**Table of distance to the site's neighbours and change in volume per atom, indium-doped crystals**

Calculations with MACE-MPA-0 in MACE 0.3.16 were carried out for 7 indium-doped crystals. The table gives the resulting distance to the site's neighbours and change in volume per atom.

```
crystal      crystal structure                      defect  mean distance to neighbours (Å)  change in volume (%)
TiPtGe            half-Heusler  In-doped, cell of 24 atoms                           2.6737                   1.4
La2SiO5                 P2_1/c  In-doped, cell of 32 atoms                           2.0478                   3.4
SiPbB2O6                   R-3  In-doped, cell of 40 atoms                           2.4679                  -2.4
SiGeO4                  I4_1md  In-doped, cell of 36 atoms                           2.0656                   3.1
Al3Ga3As4P2               P3m1  In-doped, cell of 36 atoms                           2.5943                   1.3
CaSiO3                     P-1  In-doped, cell of 30 atoms                           2.0387                   5.3
FeCo                 CsCl type  In-doped, cell of 32 atoms                           2.6104                   2.4
```

The change in volume per atom and the distance to the site's neighbours tend to move in opposite directions: where the change in volume per atom is larger, the distance to the site's neighbours is mostly smaller. Comparing In-doped TiPtGe with In-doped SiPbB2O6 gives a counterexample. The change in volume per atom is larger for In-doped TiPtGe (1.4 % against -2.4 %), while the distance to the site's neighbours is larger (2.6737 Å against 2.4679 Å). In-doped TiPtGe shows the largest distance to the site's neighbours, 2.6737 Å, whereas In-doped CaSiO3 shows the smallest, 2.0387 Å.